## The band gap and ionisation energy of films that contain oxygen

What follows is a table of 15 films that contain oxygen. For each, the band gap and ionisation energy come from calculations with LDA, carried out in VASP. These calculations start from structures that had already been relaxed, using PBEsol rather than the method applied here.

```
crystal        crystal structure    film  band gap (eV)  ionisation energy (eV)
LiNbO3(0001)                 R-3   9.4 Å          3.996                    7.09
HfTiO4(001)                 P2_1  10.1 Å          2.561                    4.84
MgTa2O6(001)            P4_2/mnm  13.8 Å          2.541                    7.75
AlGaO3(11-20)                R-3   9.8 Å          2.281                    7.40
GeO2(100)                 rutile   6.6 Å          2.231                    8.78
GeSnO4(110)               I4_1md   4.6 Å          2.026                    8.50
TaVO5(010)                P2_1/m   5.6 Å          2.013                    7.23
Y2SO2(11-20)               P-3m1   5.6 Å          1.966                    4.45
SrO(110)               rock salt   7.2 Å          1.947                    3.54
ScAuO2(10-10)           P6_3/mmc  13.9 Å          1.865                    5.46
SnO2(100)                 rutile   4.8 Å          1.793                    8.34
HfSnO4(100)                 Cmmm   6.8 Å          1.716                    8.05
AlCuO2(11-20)           P6_3/mmc   7.1 Å          1.563                    5.06
SnSiO4(010)                 Cmmm   9.7 Å          1.313                    7.31
Ag2O(111)                  Pn-3m  10.9 Å          0.393                    5.38
```

Knowing the band gap of a crystal here tells us little about its ionisation energy.